Crystals that contain niobium compared by density, minimum direct gap and mean nearest-neighbour distance

Using the unnamed code and the HSE06 method, we computed the density, minimum direct gap and mean nearest-neighbour distance for 6 crystals that contain niobium, and the table gathers them in one place. Only the mean atomic mass does not come from the calculations, since it is determined by the formula.

| crystal | structure | density (g/cm³) | minimum direct gap (eV) | mean atomic mass (u) | mean nearest-neighbour distance (Å) |
|---|---|---|---|---|---|
| NbAlO4 | C2/m | 4.4 | 5.5 | 31 | 1.85 |
| CsNbO3 | P4mm | 5.0 | 3.9 | 55 | 2.11 |
| BaNb6O16 | Amm2 | 5.3 | 3.8 | 41 | 1.95 |
| YNbO4 | I4_1/a | 5.5 | 5.7 | 41 | 1.94 |
| LaNbO4 | I4_1/a | 5.8 | 5.9 | 49 | 1.96 |
| LaNbO4 | C2/c | 5.9 | 5.5 | 49 | 1.96 |

Of all the crystals in the table, CsNbO3 has the largest mean nearest-neighbour distance, at 2.11 Å, and NbAlO4 has the smallest, at 1.85 Å. The mean atomic mass and the mean nearest-neighbour distance are broadly linked, in that crystals with a higher mean atomic mass mostly show a larger mean nearest-neighbour distance.